**Elastic constant C11, elastic constant C44 and mean nearest-neighbour distance in crystals that contain nitrogen**

The table lists the elastic constant C11, elastic constant C44 and mean nearest-neighbour distance of 11 crystals that contain nitrogen, calculated with GFN1-xTB in tblite.

| crystal | C11 (GPa) | C44 (GPa) | mean nearest-neighbour distance (Å) |
|---|---|---|---|
| In5P4N (R3m) | 103.53 | 19.93 | 2.4800 |
| Al4AsP2N (R3m) | 122.19 | 25.93 | 2.2508 |
| Al8As4P3N (R3m) | 116.77 | 26.49 | 2.2747 |
| Al3Ga2As4N (I-4m2) | 121.12 | 32.10 | 2.3178 |
| Si2PbN4 (I-42d) | 201.08 | 79.54 | 1.8125 |
| Si4GePbN8 (I-4) | 238.21 | 92.58 | 1.7899 |
| Si2PbN4 (R3m) | 328.39 | 113.01 | 1.9099 |
| ZrTi4N5 (R-3m) | 407.72 | 115.05 | 2.0942 |
| ZrSi5N8 (R-3m) | 426.41 | 139.10 | 1.8622 |
| InB3N4 (P-43m) | 382.33 | 142.58 | 1.7201 |
| B4As2PN (P-42m) | 351.65 | 175.05 | 1.8280 |

In general, the elastic constant C44 increases with the elastic constant C11, though not in every case. ZrTi4N5 and B4As2PN go against this. ZrTi4N5 has the higher elastic constant C11 (407.72 GPa against 351.65 GPa), yet its elastic constant C44, 115.05 GPa, is lower than that of B4As2PN, 175.05 GPa. B4As2PN has the highest elastic constant C44 in the table (175.05 GPa), and In5P4N has the lowest elastic constant C44 (19.93 GPa).